This table holds 10 films with (010) faces. Its columns give the surface energy and mean nearest-neighbour distance. All values came from PET-OMAD-S calculations in UPET.

| crystal | crystal structure | film | surface energy (J/m²) | mean nearest-neighbour distance (Å) |
|---|---|---|---|---|
| Ge5Te3S2(010) | Cm | 4.0 Å | 0.2 | 2.5280 |
| PbTe(010) | NiAs type | 3.9 Å | 0.4 | 3.1328 |
| In3AsP2(010) | Imm2 | 12.6 Å | 0.7 | 2.5472 |
| Li2O(010) | Pnma | 4.6 Å | 0.8 | 1.8220 |
| ZrHfS4(010) | P2_1/m | 7.5 Å | 0.9 | 2.4238 |
| Nb2Te3(010) | C2/m | 5.5 Å | 0.9 | 2.7141 |
| CaGaPt(010) | Pnma | 8.8 Å | 1.0 | 2.6404 |
| YMgRu(010) | Cmcm | 13.6 Å | 1.2 | 2.7951 |
| Nb2AsP(010) | Pc | 14.3 Å | 2.0 | 2.5137 |
| Zr5HfN6(010) | C2/m | 14.5 Å | 2.8 | 2.2088 |

No clear pattern connected surface energy with mean nearest-neighbour distance among these crystals. The largest mean nearest-neighbour distance belonged to PbTe(010). It came to 3.1328 Å. The smallest belonged to Li2O(010), at 1.8220 Å.